Crystals of space group P3m1 that contain carbon: calculated lattice parameter a and elastic constant C33

In the table, calculated values of the lattice parameter a and elastic constant C33 are given for 14 crystals of space group P3m1 that contain carbon. The calculations were performed with tblite at the GFN1-xTB level.

```
crystal     a (Å)  C33 (GPa)
Si2SnC5     3.044      476.6
Ge4SnC3     3.513      241.6
Si5SnC6     3.182      425.4
TaSi3Ge3C   3.789      188.5
Si4GeSnC2   3.636      189.6
Si4SnC5     3.184      421.7
Si2Ge3C     3.856      179.8
Si7SnC8     3.176      437.4
Si3GeC4     3.183      426.0
Ge7C        3.945      159.0
Si5Ge2SnC4  3.462      266.6
Si4SnC3     3.368      281.7
ZrSi3Ge3C   3.899      172.0
HfSi4C5     3.230      343.4
```

The lattice parameter a and the elastic constant C33 are found to change in opposite directions in most cases. Not every pair fits. For Si3GeC4 the lattice parameter a is 3.183 Å and the elastic constant C33 is 426.0 GPa. For Si5SnC6 they are 3.182 Å and 425.4 GPa. The elastic constant C33 of Si3GeC4 is higher, although its lattice parameter a is larger. The mean elastic constant C33 is 227.9 GPa for the 8 crystals that contain germanium and 397.7 GPa for those that do not.